The table below lists mean nearest-neighbour distance, bulk modulus, density and density of states near the Fermi level for 8 crystals that contain gallium, calculated with LDA in VASP.

| crystal | mean nearest-neighbour distance (Å) | bulk modulus (GPa) | density (g/cm³) | DOS within 0.2 eV of the Fermi level (states/eV per atom) |
|---|---|---|---|---|
| GaTe (rock salt) | 2.878 | 61 | 6.88 | 0.37 |
| GaSe (rock salt) | 2.693 | 74 | 6.32 | 0.38 |
| GaPd (CsCl type) | 2.631 | 176 | 10.43 | 0.32 |
| Ga2Au (antifluorite) | 2.610 | 96 | 10.20 | 0.30 |
| GaS (rock salt) | 2.568 | 85 | 4.99 | 0.40 |
| Ga3SbAsP (P3m1) | 2.415 | 70 | 5.23 | 0.03 |
| Ga3InN4 (Pm-3m) | 2.162 | 224 | 7.81 | 0.07 |
| Al2Ga2PN3 (Pmm2) | 1.971 | 163 | 4.40 | 0.05 |

Among these crystals the density of states near the Fermi level is highest for GaS (0.40 states/eV per atom) and lowest for Ga3SbAsP (0.03 states/eV per atom). In general, the density of states near the Fermi level is higher where the mean nearest-neighbour distance is larger.

An exception is found in GaTe and GaS: the mean nearest-neighbour distance of GaTe is larger (2.878 Å against 2.568 Å), but its density of states near the Fermi level of 0.37 states/eV per atom is lower than the 0.40 states/eV per atom of GaS. Along GaS 0.40 states/eV per atom, GaSe 0.38 states/eV per atom, GaTe 0.37 states/eV per atom, where a single element moves down its group, the density of states near the Fermi level decreases from each member to the next.